We calculate the work function and density of states near the Fermi level of 17 films with (11-20) faces with PBE, using VASP, and collect the results below.

```
crystal            crystal structure                    film  work function (eV)  DOS within 0.2 eV of the Fermi level (states/eV per atom)
TaWMo(11-20)                    P3m1                   9.1 Å               4.590                                                       0.73
MoP(11-20)                         –  10 Å, P at the surface               4.562                                                       0.90
Ni3N(11-20)                   P6_322                   9.2 Å               4.536                                                       0.77
MgB2(11-20)                   P6/mmm                   4.6 Å               4.294                                                       0.48
RuBiO3(11-20)                    R3c                   5.8 Å               4.286                                                       0.67
Si6SnC(11-20)                    R3m                  11.3 Å               4.225                                                       0.28
Mg2Sn2As3(11-20)                 R3m                  10.1 Å               4.184                                                       0.16
TaNbC2(11-20)                   R-3m                   6.3 Å               4.108                                                       0.43
NbMoN2(11-20)                  P-6m2                   4.4 Å               4.055                                                       0.70
Nb3CN2(11-20)                  P-6m2                   7.5 Å               4.030                                                       0.63
Mo3P2N(11-20)                      –  10 Å, N at the surface               4.003                                                       0.74
MgPb(11-20)                     R-3m                   3.6 Å               3.994                                                       0.66
TiTaC2(11-20)                   R-3m                   4.7 Å               3.984                                                       0.52
NbVN2(11-20)                   P-6m2                   5.7 Å               3.971                                                       0.75
TaAl(11-20)                  WC type                   7.3 Å               3.840                                                       0.67
InPb(11-20)                     R-3m                  14.0 Å               3.676                                                       0.54
Ba2AuPtAs2(11-20)              P-6m2                   6.7 Å               3.371                                                       0.77
```

At 4.590 eV, the work function of TaWMo(11-20) is the largest in the set. Ba2AuPtAs2(11-20) has the smallest, 3.371 eV. In this set the work function does not follow the density of states near the Fermi level in any clear way.